For 9 crystals that contain oxygen I calculated the densities of states near the Fermi level with PBE+D3, using CP2K, and the following table sets out the results. The geometries used here come from an earlier relaxation with PBE, which is a different method. The mean atomic mass is taken from the formula, so it is not a calculated result like the rest of the table.

<table>
<tr><th>crystal</th><th>mean atomic mass (u)</th><th>DOS within 0.2 eV of the Fermi level (states/eV per atom)</th></tr>
<tr><td>Mg3Cu2O5 (Immm)</td><td>28.00</td><td>0.51</td></tr>
<tr><td>Si2As2O (I4/mmm)</td><td>44.40</td><td>0.25</td></tr>
<tr><td>Si2Sb2O (I4/mmm)</td><td>63.14</td><td>0.36</td></tr>
<tr><td>SiGeS2O2 (Cmmm)</td><td>32.81</td><td>0.12</td></tr>
<tr><td>Si2P2O (I4/mmm)</td><td>26.82</td><td>0.21</td></tr>
<tr><td>Cd3CuO4 (C2/m)</td><td>58.10</td><td>0.04</td></tr>
<tr><td>CuGeO2 (Cmc2_1)</td><td>42.04</td><td>0.32</td></tr>
<tr><td>Sr2CuO3 (Immm)</td><td>47.80</td><td>0.12</td></tr>
<tr><td>GePbS2O2 (Cmmm)</td><td>62.66</td><td>0.54</td></tr>
</table>

I find the highest density of states near the Fermi level for GePbS2O2, at 0.54 states/eV per atom, and the lowest for Cd3CuO4, at 0.04 states/eV per atom. In this set, the mean atomic mass and the density of states near the Fermi level appear to vary independently of each other. I find a rise in density of states near the Fermi level at each step of Si2P2O 0.21 states/eV per atom, Si2As2O 0.25 states/eV per atom, Si2Sb2O 0.36 states/eV per atom, where one element is replaced by the one below it in the group.